# Computed ionisation energy and minimum direct gap for films with (100) faces

In this section I turn to 19 films with (100) faces. Their ionisation energy and minimum direct gap, as listed below, come from calculations with HSE06 that I carried out in the unnamed code. Before these calculations, I relaxed the structures with a different method, PBE.

| crystal | crystal structure | film | ionisation energy (eV) | minimum direct gap (eV) |
|---|---|---|---|---|
| SrCaSi(100) | Pnma | 8.1 Å | 2.40 | 0.571 |
| Y2Sc2InN5(100) | C2/m | 9.6 Å | 3.14 | 1.013 |
| YSc4N5(100) | C2/m | 14.1 Å | 4.28 | 1.206 |
| Sc3GaN4(100) | I4/mmm | 11.2 Å | 4.40 | 2.002 |
| Pb6Te2SeS3(100) | C2/m | 19.8 Å | 4.87 | 0.972 |
| GaIn4As5(100) | Imm2 | 8.6 Å | 5.33 | 1.424 |
| ZnSnN2(100) | Pca2_1 | 14.8 Å | 5.49 | 0.744 |
| MgZn3Cd2O6(100) | C2 | 15.2 Å | 6.60 | 2.219 |
| SrZrTiPbO6(100) | I-4 | 11.4 Å | 6.61 | 3.889 |
| PbSbClO2(100) | Cmcm | 5.7 Å | 6.91 | 2.869 |
| Sr2HfSnO6(100) | I4/m | 8.7 Å | 6.96 | 3.970 |
| Sr2ZrTiO6(100) | I4/m | 11.4 Å | 7.02 | 4.531 |
| SrTiO3(100) | I4/mcm | 8.3 Å | 7.08 | 3.898 |
| SrCaTi2O6(100) | I-42m | 10.9 Å | 7.20 | 4.098 |
| Al2O3(100) | Pbcn | 3.5 Å | 7.22 | 4.671 |
| SnO2(100) | P4_2/nmc | 14.4 Å | 7.64 | 1.822 |
| Mg2SnO4(100) | Pbam | 10.4 Å | 7.67 | 3.406 |
| ZrO2(100) | Pca2_1 | 13.3 Å | 8.26 | 5.130 |
| NbAlO4(100) | C2/m | 5.8 Å | 8.66 | 5.366 |

The highest ionisation energy in the table belongs to NbAlO4(100) and the lowest to SrCaSi(100). By and large, ionisation energy and minimum direct gap move in the same direction in this table. A counterexample: SnO2(100) (ionisation energy 7.64 eV, minimum direct gap 1.822 eV) and SrZrTiPbO6(100) (ionisation energy 6.61 eV, minimum direct gap 3.889 eV). The ionisation energy of SnO2(100) is higher, yet its minimum direct gap is smaller. If I take only the 12 crystals that contain oxygen, the mean ionisation energy comes to 7.32 eV. The remaining crystals give a mean of 4.27 eV.